### Results for crystals of space group I-42m that contain platinum: formation energy and lattice parameter a

This table lists the formation energy and lattice parameter a of 7 crystals of space group I-42m that contain platinum, calculated with PET-OMat-S in UPET.

| crystal | formation energy (eV/atom) | a (Å) |
|---|---|---|
| Li2Cd2Pd7Pt5 | −0.28 | 5.5957 |
| Zn2Al2Pd5Pt7 | −0.50 | 5.5560 |
| Co4PtRuSi6 | −0.31 | 5.3403 |
| Ni4PtRuSi6 | −0.28 | 5.3149 |
| Mn2Fe2Ni7Pt5 | −0.22 | 5.2535 |
| Fe2Co6Ni6PdPt | −0.02 | 5.0983 |
| Pd4PtRuSi6 | −0.20 | 5.0712 |

Among these, Li2Cd2Pd7Pt5 has the largest lattice parameter a (5.5957 Å) and Pd4PtRuSi6 has the smallest lattice parameter a (5.0712 Å). There is a general tendency here: the lattice parameter a is mostly smaller where the formation energy is higher. Li2Cd2Pd7Pt5 and Co4PtRuSi6 go against the trend. With −0.28 eV/atom against −0.31 eV/atom, Li2Cd2Pd7Pt5 has the higher formation energy, yet its lattice parameter a of 5.5957 Å is larger than the 5.3403 Å of Co4PtRuSi6.